## On the densities of states near the Fermi level of crystals that contain iridium

This table collects calculated values of densities of states near the Fermi level for 6 crystals that contain iridium. The calculations used LDA as implemented in SIESTA 5.4.2. The calculations start from structures relaxed with another method, r2SCAN. The column of mean atomic masses is taken from the formulas rather than computed.

| crystal | structure | mean atomic mass (u) | DOS within 0.2 eV of the Fermi level (states/eV per atom) |
|---|---|---|---|
| BaIrGe | P4/nmm | 134 | 0.61 |
| Al4CuIr | I422 | 61 | 0.38 |
| IrRuO4 | Cmmm | 60 | 0.46 |
| Co7Ir3 | P3m1 | 99 | 1.11 |
| Ga4NiIr3 | Im-3m | 114 | 0.59 |
| Al6CuIr | P-6m2 | 52 | 0.34 |

The density of states near the Fermi level ranges from 0.34 states/eV per atom for Al6CuIr to 1.11 states/eV per atom for Co7Ir3. On the whole, the crystals with the higher mean atomic mass are also those with the higher density of states near the Fermi level. The tendency does not hold for BaIrGe and Co7Ir3. Although the mean atomic mass is higher for BaIrGe, at 134 u compared with 99 u, its density of states near the Fermi level of 0.61 states/eV per atom is lower than the 1.11 states/eV per atom of Co7Ir3.